For 6 crystals of space group Fm-3m that contain germanium, we calculated the formation energy, mean nearest-neighbour distance and density with PET-OMat-S, using UPET. The results are given below.

```
crystal	formation energy (eV/atom)	mean nearest-neighbour distance (Å)	density (g/cm³)
GaGe3	0.252	2.93	6.2
Cu7Ge	0.003	2.59	8.7
Fe3Ge	-0.098	2.47	8.6
Mn3Ge	-0.160	2.48	8.4
ScTaGe2S6	-0.362	2.61	4.1
Ca6SiGeN2	-0.705	2.61	2.7
```

Values of the formation energy lie between −0.705 eV/atom, for Ca6SiGeN2, and 0.252 eV/atom, for GaGe3. The density mostly increases together with the formation energy. Compared with Fe3Ge, GaGe3 has a higher formation energy (0.252 eV/atom against −0.098 eV/atom) but a lower density (6.2 g/cm³ against 8.6 g/cm³), contrary to the trend.